Calculated transverse speed of sound, volume per atom and shear modulus for crystals that contain sulfur

Listed here are 11 crystals that contain sulfur and their transverse speed of sound, volume per atom and shear modulus, each value calculated by UPET with PET-MAD-S 1.6. Calculations like these say nothing on whether all the crystals can be made. Some of them exist only on paper.

\begin{tabular}{lrrrr}
\hline
crystal & structure & transverse speed of sound (km/s) & volume per atom (Å³) & shear modulus (GPa) \\
\hline
CdCu2GeS4 & P1 & 2.392 & 19.81 & 26.4 \\
GeSnSeS & P4/mmm & 2.343 & 23.71 & 29.1 \\
Ag3SI & R3 & 1.219 & 23.95 & 9.9 \\
K4SnS4 & P-43m & 2.140 & 30.40 & 11.1 \\
Cd2HgSeS2 & Imm2 & 1.558 & 26.75 & 14.3 \\
CdSn3S4 & R-3m & 2.094 & 23.52 & 23.1 \\
Zn5SeS4 & Imm2 & 2.758 & 20.18 & 33.4 \\
WMoS3O & Amm2 & 3.425 & 16.21 & 78.5 \\
Li2MoGeS6 & R-3 & 2.910 & 17.61 & 29.9 \\
Sn4Se3S5 & Cm & 2.311 & 24.86 & 25.9 \\
TiSnS4 & Imma & 2.804 & 21.83 & 29.4 \\
\hline
\end{tabular}

Transverse speed of sound tends to be higher where shear modulus is higher. One exception: the shear modulus of GeSnSeS is higher than that of CdCu2GeS4, 29.1 GPa against 26.4 GPa, yet its transverse speed of sound, 2.343 km/s, is lower than 2.392 km/s. Of all entries, WMoS3O has the highest shear modulus, 78.5 GPa, and Ag3SI the lowest shear modulus, 9.9 GPa.